Minimum direct gaps of crystals that contain zinc

We calculated the minimum direct gaps of 10 crystals that contain zinc with MS2, running the calculations in GPAW. The table gathers the results. Before these calculations, the crystal structures had been relaxed with a different method, r2SCAN. The mean atomic mass was not calculated in the usual sense. You can get it from the formula alone.

| crystal | minimum direct gap (eV) | mean atomic mass (u) |
|---|---|---|
| ZnCdC2O6 (R-3) | 4.30 | 29.8 |
| MgZn2O3 (I-4m2) | 1.48 | 33.8 |
| CdZnS2 (P3m1) | 1.67 | 60.5 |
| Zn3Cd3SeS5 (P3m1) | 1.51 | 64.4 |
| Zn3TeS2 (I-4m2) | 1.43 | 64.6 |
| ZnAg2SnS4 (I-42m) | 0.54 | 66.0 |
| Zn3TeSeS (P3m1) | 0.63 | 72.5 |
| Zn2TeS (Cm) | 0.76 | 72.6 |
| ZnCd3Se4 (Pm) | 1.00 | 89.8 |
| ZnCdTe2 (P3m1) | 0.97 | 108.2 |

As a rough rule, crystals with a higher mean atomic mass tend to have a smaller minimum direct gap. The trend breaks for ZnCd3Se4 and ZnAg2SnS4: ZnCd3Se4 has a higher mean atomic mass (89.8 u, against 66.0 u for ZnAg2SnS4), but the minimum direct gap of ZnCd3Se4 is larger, at 1.00 eV against 0.54 eV.